Here we consider 9 crystals that contain germanium and report their minimum optical phonon frequencies, which were calculated at the PET-MAD-S 1.6 level with UPET 0.3.1. The mean atomic mass is not a result of the calculations but follows directly from the chemical formula.

| crystal | structure | min. optical phonon at Γ (cm⁻¹) | mean atomic mass (u) |
|---|---|---|---|
| Ta2GeSn | P-6m2 | −60.86 | 138.3 |
| GeBi2Te2Se2 | Imm2 | −84.73 | 129.1 |
| Ge5Pb3 | R3m | 20.84 | 123.1 |
| GeBi2Te2S2 | I-4m2 | −167.22 | 115.7 |
| GeSn2Te2Se | P-3m1 | −51.08 | 107.4 |
| Ge2SnTe2S | Cm | 57.21 | 91.9 |
| GePb3C6 | Cm | 16.42 | 76.6 |
| TiGe | P6_3/mmc | 94.70 | 60.2 |
| ZrHfGe2O8 | I-4 | 150.68 | 45.2 |

In most cases, a crystal with a higher minimum optical phonon frequency than another has a lower mean atomic mass. An example of an exception is provided by Ta2GeSn and GeBi2Te2S2. The minimum optical phonon frequency is higher for Ta2GeSn (−60.86 cm⁻¹) than for GeBi2Te2S2 (−167.22 cm⁻¹), but the mean atomic mass is higher for Ta2GeSn, at 138.3 u against 115.7 u. Of all entries, ZrHfGe2O8 shows the highest minimum optical phonon frequency and GeBi2Te2S2 the lowest. In the table of phonon frequencies, negative values stand for imaginary frequencies. An imaginary frequency means that the structure is not stable in this form.